Crystals of three elements: effective electron mass, volume per atom and band gap

Here you will find 8 crystals of three elements with their effective electron mass, volume per atom and band gap, each value calculated using GAM as implemented in VASP 6.6.1.

```
crystal    structure  electron mass (mₑ)  volume per atom (Å³)  band gap (eV)
MgPbP2         I-42d               0.099                26.870           0.66
AlIn4P5        I-4m2               0.117                24.976           1.37
SrCa2S3        P-3m1               0.465                25.166           2.70
Al5Sb3P2         R3m               0.159                26.355           0.34
Al7Sb3As4        R3m               0.081                26.892           0.36
Ga2SiS         I-42d               0.120                22.873           1.38
SrB2C2        I4/mcm               1.233                11.958           0.54
GaIn6P7           R3               0.085                25.453           1.08
```

Looking down the table, you will see that a smaller volume per atom mostly comes with a larger effective electron mass, although not in every case. A case that breaks the pattern is SrCa2S3. Its effective electron mass of 0.465 mₑ is larger than the 0.120 mₑ of Ga2SiS, and yet its volume per atom, at 25.166 Å³, is larger than the 22.873 Å³ of Ga2SiS. Of all entries, SrB2C2 has the largest effective electron mass (1.233 mₑ) and Al7Sb3As4 has the smallest effective electron mass (0.081 mₑ).